**Computed mean nearest-neighbour distance, density, formation energy and minimum direct gap for crystals of three elements**

The table below holds the mean nearest-neighbour distance, density, formation energy and minimum direct gap of 10 crystals of three elements, obtained from PBEsol calculations performed in Quantum ESPRESSO 7.5.

```
crystal           mean nearest-neighbour distance (Å)  density (g/cm³)  formation energy (eV/atom)  minimum direct gap (eV)
ZnSnO3 (R32)                                    2.030             6.76                       -1.59                    1.240
CaMg2Bi2 (P-3m1)                                2.989             5.70                       -0.57                    0.487
Ga3AlN4 (R-3m)                                  2.083             6.63                       -0.47                    1.588
Al2AsP (P3m1)                                   2.394             3.07                       -0.50                    1.851
ZnCd3S4 (P3m1)                                  2.447             4.72                       -0.65                    1.133
CaSnN2 (R-3m)                                   2.038             4.14                        0.03                    0.956
RbBaI3 (Pnma)                                   3.453             4.45                       -1.88                    3.564
SrSb2O6 (P-31m)                                 2.069             5.40                       -1.95                    3.233
Ca2SbI (P3m1)                                   3.074             3.63                       -1.31                    1.879
Li7BiO6 (R3)                                    1.927             4.27                       -1.70                    2.227
```

A larger minimum direct gap mostly goes with a lower formation energy. Compared with CaMg2Bi2, Ga3AlN4 has a larger minimum direct gap, 1.588 eV against 0.487 eV, and nevertheless a higher formation energy, -0.47 eV/atom against -0.57 eV/atom. Al2AsP and ZnSnO3 break the trend as well: the minimum direct gap of Al2AsP is larger (1.851 eV against 1.240 eV), while its formation energy is higher (-0.50 eV/atom against -1.59 eV/atom). A mean minimum direct gap of 1.107 eV is found for the 3 crystals that contain calcium, against 2.119 eV for all others. Although Al2AsP and Ca2SbI share almost the same minimum direct gap (1.851 eV, 1.879 eV), their formation energies differ clearly, at -0.50 eV/atom and -1.31 eV/atom. At the extremes of minimum direct gap lie RbBaI3, with 3.564 eV, and CaMg2Bi2, with 0.487 eV.